## Computed mean nearest-neighbour distance, formation energy and density for a set of crystals of space group Pmmm

Using PBEsol calculations run in VASP 6.6.1, the mean nearest-neighbour distance, formation energy and density were determined for 13 crystals of space group Pmmm. The results are shown below. Of the quantities in the table, the mean atomic mass is the one that follows from the formula rather than from a calculation.

| crystal | mean nearest-neighbour distance (Å) | formation energy (eV/atom) | density (g/cm³) | mean atomic mass (u) |
|---|---|---|---|---|
| Ni2CuIr | 2.54 | 0.0465 | 13.29 | 93 |
| Ni2RuMo | 2.52 | 0.0420 | 10.60 | 79 |
| Fe6Co5Pd | 2.43 | 0.0153 | 8.95 | 61 |
| Mn2FeNi12Pt | 2.47 | −0.0668 | 10.05 | 67 |
| Ge8Te7S | 2.87 | −0.0869 | 6.27 | 94 |
| Cd2Ge2Te3Se | 2.90 | −0.1938 | 6.81 | 104 |
| Co3Pd3Si2 | 2.52 | −0.2922 | 9.42 | 69 |
| Fe3NiSi8 | 2.30 | −0.4360 | 4.90 | 38 |
| Ti2NbVSe8 | 2.47 | −0.7969 | 5.57 | 73 |
| CsPbI2Br | 3.28 | −1.2224 | 5.10 | 135 |
| Cs2GeSnBr3Cl3 | 2.93 | −1.3651 | 4.01 | 80 |
| W3GeO8 | 1.94 | −1.8488 | 9.68 | 63 |
| TiNbVWO8 | 1.97 | −2.5571 | 6.47 | 42 |

Of the crystals listed, CsPbI2Br has the largest mean nearest-neighbour distance (3.28 Å), while the smallest mean nearest-neighbour distance belongs to W3GeO8 (1.94 Å). The mean nearest-neighbour distance and the mean atomic mass broadly rise together. Where the mean nearest-neighbour distance is larger, the mean atomic mass is usually higher too. A counterexample is provided by Fe3NiSi8, whose mean nearest-neighbour distance of 2.30 Å is larger than the 1.94 Å of W3GeO8, while its mean atomic mass of 38 u is lower than that of W3GeO8, which is 63 u. Some of these crystals exist only on paper, and calculations of this kind do not reveal whether they can be made.